# Crystals that contain niobium compared by density, mean nearest-neighbour distance and formation energy

The following table collects calculated density, mean nearest-neighbour distance and formation energy for 8 crystals that contain niobium. We obtain them with PBEsol in SIESTA. The calculations do not produce the mean atomic mass. It follows from the formula.

| crystal | structure | mean atomic mass (u) | density (g/cm³) | mean nearest-neighbour distance (Å) | formation energy (eV/atom) |
|---|---|---|---|---|---|
| NbCrO4 | Imm2 | 34.82 | 3.3 | 1.8698 | −2.29 |
| Nb2O5 | P2/m | 37.97 | 4.6 | 1.9278 | −2.75 |
| KNaTaNbO6 | Pmmm | 43.19 | 5.7 | 2.1453 | −2.75 |
| Nb5CN4 | R-3m | 53.26 | 8.3 | 2.1884 | −1.27 |
| TaNbV2Se8 | C2/m | 83.96 | 6.8 | 2.4926 | −0.62 |
| Ta5NbS4O4 | Pm | 84.99 | 8.7 | 2.2319 | −1.53 |
| NbInTe4 | Imma | 119.69 | 6.5 | 2.8334 | −0.23 |
| NbAu3Te3Se | R3m | 143.20 | 8.0 | 2.6245 | −0.10 |

If we average over the 4 crystals that contain oxygen, we obtain a formation energy of −2.33 eV/atom. The remaining crystals give −0.56 eV/atom. In most cases, a crystal with a larger mean nearest-neighbour distance also shows a higher formation energy. KNaTaNbO6 runs against this tendency: its mean nearest-neighbour distance is larger than that of NbCrO4 (2.1453 Å against 1.8698 Å), yet its formation energy is lower (−2.75 eV/atom against −2.29 eV/atom).